## Computed values of net spin moment per atom and Fermi velocity for crystals that contain manganese

The table below lists the net spin moment per atom and Fermi velocity of 6 crystals that contain manganese, calculated with RPBE in SIESTA. The crystal structures were relaxed beforehand with PBE.

```
crystal	structure	net moment per atom (μB)	mean Fermi velocity (×10⁵ m/s)
MnZnPd2	Pmmm	1.1	6.4
MnNi2Sn	Heusler	1.0	4.7
MnPt3	Cu3Au type	1.1	4.2
MnFePt2	I-4m2	0.1	3.5
Ti2MnCo	P4/mmm	0.0	2.7
MnCo2Ni	Pmm2	1.6	2.0
```

The largest net spin moment per atom in the table belongs to MnCo2Ni, at 1.6 μB. The smallest belongs to Ti2MnCo, at 0.0 μB. The table does not suggest any clear connection between the net spin moment per atom and the Fermi velocity.